# Crystals of two elements and their formation energy and mean nearest-neighbour distance

Calculations with WC, run in SIESTA, provide the formation energy and mean nearest-neighbour distance of the 7 crystals of two elements listed below. The mean atomic mass is obtained from the formula, not from the computational results.

```
crystal,structure,formation energy (eV/atom),mean nearest-neighbour distance (Å),mean atomic mass (u)
La4Sn3,I-43d,-0.785,3.23,130.25
Sn6O,P-31m,-0.182,2.48,104.04
NiRu,R-3m,0.168,2.56,79.88
RbO,rock salt,-0.600,2.80,50.73
SbF3,Fm-3m,-2.065,2.44,44.69
CoSi,P4/mmm,-0.498,2.40,43.51
ZnO,zinc blende,-1.553,1.97,40.69
```

As a rule, those crystals whose mean atomic mass is higher also have a mean nearest-neighbour distance that is larger. Not every crystal fits. Sn6O has a higher mean atomic mass than RbO (104.04 u against 50.73 u), but a smaller mean nearest-neighbour distance (2.48 Å against 2.80 Å). The mean nearest-neighbour distance ranges from 1.97 Å for ZnO to 3.23 Å for La4Sn3.